## Calculated distance to the site's neighbours and change in volume per atom for gallium-doped crystals that contain oxygen

This table collects calculated distance to the site's neighbours and change in volume per atom for 12 gallium-doped crystals that contain oxygen. The method throughout is MACE-MPA-0, and the program is MACE 0.3.16.

| crystal | crystal structure | defect | mean distance to neighbours (Å) | change in volume (%) |
|---|---|---|---|---|
| GeSn3O8 | Immm | Ga-doped, cell of 24 atoms | 2.025 | -2.52 |
| SnSiO4 | Cmmm | Ga-doped, +2% biaxial strain in the (001) plane, cell of 24 atoms | 2.012 | -1.86 |
| PbSbClO2 | Cmcm | Ga-doped, cell of 30 atoms | 1.933 | -0.91 |
| ZnSnO3 | R-3 | Ga-doped, cell of 40 atoms | 2.081 | -0.39 |
| MgNi2O4 | I4_1/a | Ga-doped, cell of 28 atoms | 1.896 | -0.12 |
| Mg3ZnO4 | P3m1 | Ga-doped, cell of 32 atoms | 1.911 | 0.75 |
| MgHfSi2O7 | C2 | Ga-doped, cell of 33 atoms | 1.862 | 1.58 |
| In2Si2O7 | C2/m | Ga-doped, cell of 44 atoms | 1.828 | 1.67 |
| SiGeN2O | P2_1 | Ga-doped, cell of 30 atoms | 1.886 | 1.88 |
| ScTaSi2O8 | I-4m2 | Ga-doped, cell of 36 atoms | 1.812 | 1.95 |
| KAlSiO4 | P31c | Ga-doped, cell of 42 atoms | 1.838 | 2.34 |
| HfSiO4 | F-43m | Ga-doped, cell of 24 atoms | 1.836 | 4.75 |

- Among these crystals the distance to the site's neighbours is largest for Ga-doped ZnSnO3 and smallest for Ga-doped ScTaSi2O8, with values of 2.081 Å and 1.812 Å.
- As a rule, crystals with a larger change in volume per atom have a smaller distance to the site's neighbours, though the tendency is not strict.
- One exception is Ga-doped ZnSnO3. Its change in volume per atom is larger than that of Ga-doped SnSiO4 (-0.39 % against -1.86 %), yet its distance to the site's neighbours is larger (2.081 Å against 2.012 Å).
- The same departure from the tendency also appears for Ga-doped KAlSiO4 and Ga-doped In2Si2O7: the change in volume per atom of Ga-doped KAlSiO4 is larger (2.34 % versus 1.67 %), but its distance to the site's neighbours is larger, at 1.838 Å compared with 1.828 Å.
- For the 3 crystals that contain tin, the mean distance to the site's neighbours comes to 2.039 Å. The remaining crystals give a mean of 1.867 Å.